The table lists the birefringence, minimum optical phonon frequency, refractive index and maximum zone-centre phonon frequency without LO shift of 12 crystals of space group R32, calculated with PBEsol in VASP.

| crystal | birefringence, extraordinary less ordinary index | min. optical phonon at Γ (cm⁻¹) | long-wavelength refractive index | max. phonon at Γ, no LO shift (cm⁻¹) |
|---|---|---|---|---|
| LaAl2BiO6 | 0.031 | −81.37 | 2.43 | 736.85 |
| ScInO3 | −0.083 | 156.14 | 2.18 | 610.91 |
| LaScAl2O6 | −0.046 | −203.29 | 2.17 | 760.55 |
| ScGaO3 | −0.075 | 170.73 | 2.16 | 644.66 |
| YAl2InO6 | −0.043 | −99.03 | 2.12 | 741.90 |
| CdSiO3 | −0.116 | 25.58 | 2.08 | 823.19 |
| AlInO3 | −0.077 | 149.09 | 2.03 | 667.77 |
| MgSnO3 | 0.014 | 193.93 | 2.00 | 636.29 |
| ZnSiO3 | −0.052 | 87.16 | 1.98 | 794.91 |
| LiBe2BO3F2 | −0.080 | −240.43 | 1.56 | 1296.85 |
| CsBe2BO3F2 | −0.066 | 68.15 | 1.53 | 1282.41 |
| KMg2BO3F2 | −0.079 | −39.73 | 1.42 | 1272.58 |

The highest refractive index in the table belongs to LaAl2BiO6, 2.43, the lowest to KMg2BO3F2, 1.42. The maximum zone-centre phonon frequency without LO shift mostly falls as the refractive index rises: a higher refractive index tends to mean a lower maximum zone-centre phonon frequency without LO shift. LaScAl2O6 and MgSnO3 run against this: LaScAl2O6 has the higher refractive index (2.17 against 2.00), yet its maximum zone-centre phonon frequency without LO shift is higher (760.55 cm⁻¹ against 636.29 cm⁻¹). The 3 crystals that contain fluorine have a mean refractive index of 1.50, the others one of 2.13. Negative entries in the table denote imaginary frequencies. Where one appears, the structure is not stable in this form.